For 17 crystals of space group Cm, the effective hole mass and mean nearest-neighbour distance were calculated with r2SCAN using VASP 6.6.1, and the results are collected in the table below. Note on the mean atomic mass: it follows from the composition and is not an output of the calculations.

```
crystal        hole mass (mₑ)  mean atomic mass (u)  mean nearest-neighbour distance (Å)
Al8AsP7                   0.4                    32                                 2.37
Hf2Si2SO7                 1.5                    46                                 1.74
Mg6Se5S                   0.7                    48                                 2.52
Y2ScInN4                  0.6                    49                                 2.32
Cs3Mg3BrCl8               1.7                    56                                 2.74
LaSc3Bi2O9                1.3                    56                                 2.16
Y2GaIn3N6                 1.5                    56                                 2.11
Hf2Ti2SeS7                0.6                    63                                 2.43
Mg6Te4SeS                 0.4                    64                                 2.81
Ga4SbAsP2                 0.2                    67                                 2.42
Al3Ga2Sb4As               0.2                    78                                 2.59
Ga4Te2Se3S                0.5                    80                                 2.41
Ba4Y2ScGaSe10             0.5                    91                                 2.78
ScGe2SbTe5                0.2                   106                                 2.80
AlIn4Sb5                  0.1                   110                                 2.78
Au2HgSnSe3S               0.5                   123                                 2.45
CdPb3Te2Se2               0.2                   143                                 3.02
```

There is a broad tendency for a larger mean nearest-neighbour distance to go with a higher mean atomic mass. Mg6Te4SeS and Au2HgSnSe3S go against this tendency. Mg6Te4SeS has the larger mean nearest-neighbour distance (2.81 Å against 2.45 Å), yet its mean atomic mass is lower (64 u against 123 u).

CdPb3Te2Se2 tops the table for mean nearest-neighbour distance with 3.02 Å, while Hf2Si2SO7 comes last with 1.74 Å. Hf2Ti2SeS7 and Au2HgSnSe3S have almost the same mean nearest-neighbour distance (2.43 Å and 2.45 Å) but clearly different values of mean atomic mass (63 u and 123 u). These results say nothing about whether every crystal listed can actually be made. Some are known only as calculated structures.